# Table of sheets that contain selenium with their ionisation energy, band gap and electron affinity

Calculations with HSE06@PBE, run in GPAW, provide the ionisation energy, band gap and electron affinity of the 10 sheets that contain selenium in the table below. The crystal structures come from an earlier relaxation with PBEsol.

```
crystal      ionisation energy (eV)  band gap (eV)  electron affinity (eV)
GaIn5Te4Se2                   5.848            2.2                     3.6
W3MoSe8                       5.271            2.1                     3.2
Pt2Se3S                       6.239            2.0                     4.2
WMoTe2Se2                     5.002            1.8                     3.2
Pb4Se3S                       4.611            1.7                     2.9
ZrHf2Se4S2                    6.074            1.4                     4.7
SnSe2                         6.410            1.4                     5.0
As4Se5S                       5.510            1.3                     4.3
Bi5SbSe9                      5.982            1.2                     4.8
In4Se5S                       6.648            1.0                     5.6
```

Of all entries, In4Se5S has the largest electron affinity, at 5.6 eV, and Pb4Se3S the smallest electron affinity, at 2.9 eV. Crystals with a larger electron affinity mostly have a higher ionisation energy as well. Bi5SbSe9 runs against this tendency: its electron affinity is larger than that of Pt2Se3S (4.8 eV against 4.2 eV), yet its ionisation energy is lower (5.982 eV against 6.239 eV).